# Calculated surface energy and mean nearest-neighbour distance of films with (110) faces

GPAW calculations with PBE provided the surface energy and mean nearest-neighbour distance of the 9 films with (110) faces in the table.

| crystal | crystal structure | film | surface energy (J/m²) | mean nearest-neighbour distance (Å) |
|---|---|---|---|---|
| AlCo(110) | CsCl type | 6.0 Å | 2.18 | 2.4459 |
| AlGaCo2(110) | P4/mmm | 10.1 Å | 1.75 | 2.4528 |
| ScGa(110) | CsCl type | 14.2 Å | 1.14 | 2.9031 |
| Si(110) | I4_1/amd | 10.2 Å | 1.14 | 2.4642 |
| Li2AlPd(110) | F-43m | 10.8 Å | 0.94 | 2.5702 |
| GaAlAs2(110) | P4/mmm | 10.7 Å | 0.32 | 2.5910 |
| LiInTe2(110) | I-42d | 11.5 Å | 0.28 | 2.7579 |
| PbSe(110) | rock salt | 13.2 Å | 0.28 | 2.8997 |
| K2IBr(110) | P4/mmm | 5.9 Å | 0.12 | 3.4343 |

Of the crystals listed, AlCo(110) has the highest surface energy (2.18 J/m²) and K2IBr(110) the lowest (0.12 J/m²). The surface energy tends to fall as the mean nearest-neighbour distance rises across the table. ScGa(110) and GaAlAs2(110) are one exception. ScGa(110) has the larger mean nearest-neighbour distance of the two, 2.9031 Å compared with 2.5910 Å, while its surface energy, 1.14 J/m², is higher than that of GaAlAs2(110), 0.32 J/m². Among the crystals, the 4 that contain aluminium average 1.30 J/m² in surface energy, against 0.59 J/m² for the remainder.